### Table of density and refractive index for crystals that contain selenium

The table lists density and refractive index for 10 crystals that contain selenium. All values were calculated at the PBEsol level with VASP.

```
crystal           density (g/cm³)  long-wavelength refractive index
Mg5Se4S (Immm)              3.970                               2.5
Na2MgSe2 (P-4m2)            2.730                               2.0
CaAl2Se4 (I-4)              3.844                               2.5
MgCdSe2 (I-42d)             4.507                               2.4
Mg3SeO6 (R-3)               4.014                               1.9
AlGaCdSe4 (I-4)             4.932                               2.7
BeCd3SeS3 (R3m)             4.736                               2.5
YbSe (rock salt)            8.604                               2.5
KSeCN (Pbcm)                2.708                               1.8
Mg6SeS5 (P3m1)              2.306                               2.1
```

The data show a general tendency for refractive index to increase as density increases. MgCdSe2 departs from the tendency relative to CaAl2Se4: density 4.507 g/cm³ against 3.844 g/cm³, refractive index 2.4 against 2.5. Its refractive index is thus lower although its density is higher.